The following values of minimum direct gap and formation energy were computed for 15 crystals that contain antimony. All calculations were performed with PBE in VASP.

```
crystal               minimum direct gap (eV)  formation energy (eV/atom)
Cs3BiSbCl9 (P3m1)                        2.88                       -1.50
Zn3WPb3Sb2O14 (P321)                     2.45                       -1.43
CsSbH2O4 (P2_1)                          2.84                       -1.28
Tl6BiSbO6 (Cm)                           1.52                       -0.80
K5Sr2Sb3 (I4/mmm)                        0.48                       -0.61
Li3SbTe4 (P-43m)                         0.85                       -0.49
Na2SbH2Br (Pm)                           0.92                       -0.47
CoSbS (P2_13)                            0.72                       -0.36
LiSbS3 (R3c)                             0.59                       -0.35
Al4Sb2AsP (R3m)                          0.40                       -0.30
Ga4SbP3 (P-43m)                          0.34                       -0.29
GaAlSb2 (P-4m2)                          0.35                       -0.16
Al3InSb4 (P-43m)                         0.78                       -0.15
Ga3Sb2P5 (R3m)                           0.54                       -0.14
GaB3Sb2P2 (R3m)                          0.52                        0.10
```

As a rule, though not without exceptions, the formation energy is lower for those crystals whose minimum direct gap is larger. The trend does not hold for Al3InSb4 and K5Sr2Sb3: although Al3InSb4 has the larger minimum direct gap of the two (0.78 eV against 0.48 eV), its formation energy of -0.15 eV/atom is higher than the -0.61 eV/atom of K5Sr2Sb3. The largest minimum direct gap in the table is found for Cs3BiSbCl9, at 2.88 eV, and the smallest minimum direct gap for Ga4SbP3, at 0.34 eV.